Calculated minimum direct gap and formation energy of crystals of two elements

This table gives the minimum direct gap and formation energy of 16 crystals of two elements, as obtained from r2SCAN calculations carried out in GPAW.

```
crystal	structure	minimum direct gap (eV)	formation energy (eV/atom)
SiGe2	Pm	0.8	0.0196
SiGe3	R3m	0.7	0.0140
HgP4	P2_1/c	0.9	0.0093
Si3As4	P-43m	0.8	-0.0545
CdP2	Pna2_1	1.9	-0.2017
ZnTe	P6_422	1.0	-0.4099
AlP	P4_2/mnm	2.2	-0.6831
AlP	wurtzite	2.9	-0.7505
Cs2Te3	Cmc2_1	0.9	-0.9205
CdCl2	rutile	3.2	-1.3456
CdCl2	Pnnm	3.4	-1.3485
SnO2	I4/mmm	2.5	-1.3645
BaSe	rock salt	2.6	-2.3665
BiF3	Fm-3m	4.9	-2.3672
Nb2O5	I4/mmm	1.5	-2.7672
ZrO2	fluorite	4.3	-3.7087
```

In most cases, a larger minimum direct gap goes together with a lower formation energy. AlP (wurtzite) is an exception to this trend: its minimum direct gap is larger than that of Nb2O5 (2.9 eV against 1.5 eV), yet its formation energy is higher (-0.7505 eV/atom against -2.7672 eV/atom). The minimum direct gap ranges from 0.7 eV for SiGe3 to 4.9 eV for BiF3.